# Computed effective electron mass and band gap across crystals that contain tin

For 13 crystals that contain tin, we calculated the effective electron mass and band gap with LAK as implemented in VASP 6.6.1. The geometries come from an earlier relaxation with PBE. Unlike the other columns, the mean atomic mass was not calculated but taken from the formula.

```
crystal	electron mass (mₑ)	band gap (eV)	mean atomic mass (u)
SnSiO4 (R-3m)	0.5	3.34	35.13
TiSiSnO6 (P1)	1.0	4.00	32.30
Sn3N4 (P31c)	0.1	0.77	58.88
Zn2SiSnN4 (Pc)	0.2	1.91	41.70
Sn4BiSb3O14 (R-3m)	0.4	2.54	57.87
SnSiO4 (C222_1)	0.5	3.52	35.13
Ti2SnPb3O9 (Pm)	1.5	2.66	65.34
Ca2ZrSnO6 (Amm2)	0.5	3.45	38.61
SiGe2SnO8 (C2)	0.5	3.49	35.00
GeSnO3 (Amm2)	0.4	1.73	47.87
Ba2CaSn3O9 (Amm2)	0.2	1.80	54.32
HfSi3GeSnN8 (Pm)	0.4	2.70	40.44
Cu4SnAs10 (R3m)	0.2	0.32	74.81
```

TiSiSnO6 shows the largest band gap, 4.00 eV. At the other end, Cu4SnAs10 has the smallest band gap, 0.32 eV. On the whole, the band gap and the mean atomic mass move in opposite directions, with a larger band gap mostly matching a lower mean atomic mass. Ti2SnPb3O9 and GeSnO3 run against this tendency. Ti2SnPb3O9 has the larger band gap of the two (2.66 eV against 1.73 eV), yet its mean atomic mass is higher (65.34 u against 47.87 u). With band gap values of 2.66 eV and 2.70 eV, Ti2SnPb3O9 and HfSi3GeSnN8 are close in band gap. Their mean atomic mass values, 65.34 u and 40.44 u, are clearly apart. For the 9 crystals that contain oxygen, the mean band gap is 2.95 eV. The remaining crystals average 1.43 eV.

Calculations such as these cannot show whether every crystal in the set can be made. Some are known only on paper.